# Band gaps across crystals that contain oxygen

Using VASP 6.6.1 at the r2SCAN+rVV10 level, we have calculated the band gaps of 11 crystals that contain oxygen, and the table below sets them side by side. All crystal structures had first been relaxed with PBE+D3(BJ), and the calculations were then carried out on those structures. Only the mean atomic mass stands apart from the calculated values, because it is determined by the formula.

| crystal | structure | band gap (eV) | mean atomic mass (u) |
|---|---|---|---|
| V2CO2 | I-4m2 | 0.000 | 29.18 |
| BNO2 | Pmm2 | 0.800 | 14.20 |
| Ca3Ga2Cl2O5 | I4/mmm | 3.255 | 34.21 |
| ZnCuSn2O4 | P4mm | 0.000 | 53.79 |
| PbO | P4/nmm | 1.470 | 111.60 |
| SbBrO | P4/nmm | 1.755 | 72.55 |
| As2O3 | P2_1/c | 3.687 | 39.57 |
| CdCu2Sn3O6 | P4mm | 0.000 | 57.64 |
| KNbSb2O6 | P4mm | 0.988 | 47.15 |
| Al2SbPO8 | P222 | 3.312 | 27.89 |
| Sr2CaCu2Bi2O8 | I4/mmm | 0.000 | 59.22 |

If we separate out the 3 crystals that contain copper, their mean band gap comes to 0.000 eV, compared with 1.908 eV for the others. For these crystals, knowing the mean atomic mass tells us little about the band gap, since the two are not clearly related here.